# Crystals of space group I4_1/amd and their band gap and mean nearest-neighbour distance

The calculations cover 8 crystals of space group I4_1/amd. They were run with PBE in SIESTA. The table collects the resulting band gap and mean nearest-neighbour distance.

```
crystal  band gap (eV)  mean nearest-neighbour distance (Å)
BaWO4            4.529                                 1.96
ZrTiO4           3.293                                 1.87
Li3BN2           3.270                                 1.72
MgCr2O4          1.490                                 2.00
NbO2             0.000                                 2.02
RuO2             0.000                                 1.99
Pb               0.000                                 3.27
LaSi2            0.000                                 2.64
```

Crystals with a larger mean nearest-neighbour distance mostly have a smaller band gap. This is a tendency, not a strict rule. Compare BaWO4 with Li3BN2. The mean nearest-neighbour distance of BaWO4 is larger, 1.96 Å against 1.72 Å. But the band gap of BaWO4 is larger, 4.529 eV against 3.270 eV. BaWO4 and RuO2 have nearly the same mean nearest-neighbour distance: 1.96 Å and 1.99 Å. Their band gap differs clearly: 4.529 eV against 0.000 eV.

Measured band gaps are usually larger than those from PBE.